The table lists 14 crystals that contain nitrogen. For each, the density of states near the Fermi level, volume per atom and formation energy come from r2SCAN+rVV10 calculations run in VASP.

```
crystal,structure,DOS within 0.2 eV of the Fermi level (states/eV per atom),volume per atom (Å³),formation energy (eV/atom)
BSbN2,R3m,0.21,10.52,0.25
ScBN2,Aem2,0.03,9.73,-1.45
HfN,rock salt,0.29,11.43,-2.07
ZrCrN2,P-6m2,0.34,10.67,-1.09
TcN,NiAs type,0.59,9.56,-0.09
InN,WC type,0.10,13.02,0.37
InBPN,P3m1,0.18,14.82,-0.06
GaB3As2N2,P3m1,0.13,13.40,0.40
Ti2AlN,P6_3/mmc,0.44,13.02,-1.34
Zr2TaNbN4,Pmm2,0.31,11.31,-1.67
TaN,NiAs type,0.24,10.75,-1.16
TaN,WC type,0.03,10.77,-1.43
ZrHfCN,P3m1,0.28,12.24,-1.46
Nb2Cr2CN,P4mm,0.41,11.40,-0.52
```

The density of states near the Fermi level does not follow the formation energy in any clear way in this set. Averaged over the 4 crystals that contain boron, the density of states near the Fermi level is 0.14 states/eV per atom, against 0.30 states/eV per atom for the rest. ScBN2 and ZrHfCN show that a similar formation energy need not mean a similar density of states near the Fermi level: -1.45 eV/atom and -1.46 eV/atom, but 0.03 states/eV per atom and 0.28 states/eV per atom.